Calculated values of longitudinal speed of sound, Poisson's ratio and bulk modulus follow for 12 crystals of space group P4mm. Method: SevenNet-l3i5. Program: SevenNet. The calculations do not give the mean atomic mass. The formula fixes it.

| crystal | mean atomic mass (u) | longitudinal speed of sound (km/s) | Poisson's ratio | bulk modulus (GPa) |
|---|---|---|---|---|
| AlGaCoPd | 66 | 5.320 | 0.41 | 181.01 |
| Ti2SnPb3O9 | 65 | 3.507 | 0.36 | 65.49 |
| Fe2Pd3Pt3 | 127 | 4.695 | 0.36 | 220.07 |
| SmB5C | 31 | 6.808 | 0.34 | 164.57 |
| CaTaNO2 | 53 | 4.950 | 0.31 | 101.54 |
| CeYCu4Si2Ge2 | 68 | 4.978 | 0.31 | 106.88 |
| Hf3Ti5N8 | 55 | 6.914 | 0.29 | 250.38 |
| HfTi3CN3 | 47 | 7.955 | 0.27 | 275.84 |
| Sr2Li2SeSF2 | 42 | 4.909 | 0.27 | 52.23 |
| SrTaNO2 | 63 | 5.549 | 0.26 | 134.26 |
| BaTaNO2 | 73 | 5.255 | 0.24 | 124.55 |
| WTeO6 | 51 | 7.213 | 0.22 | 160.62 |

Sorting by longitudinal speed of sound roughly sorts by bulk modulus too. A higher longitudinal speed of sound mostly means a higher bulk modulus. SrTaNO2 and Fe2Pd3Pt3 do not fit. With 5.549 km/s against 4.695 km/s, SrTaNO2 has the higher longitudinal speed of sound. Its bulk modulus, 134.26 GPa, is nonetheless lower than that of Fe2Pd3Pt3, 220.07 GPa. The bulk modulus ranges from 52.23 GPa for Sr2Li2SeSF2 to 275.84 GPa for HfTi3CN3. CaTaNO2 101.54 GPa, SrTaNO2 134.26 GPa, BaTaNO2 124.55 GPa: one element steps down its group, but the bulk modulus is not monotonic. For crystals that contain oxygen (5 of them), the average bulk modulus is 117.29 GPa. For the others it is 178.71 GPa.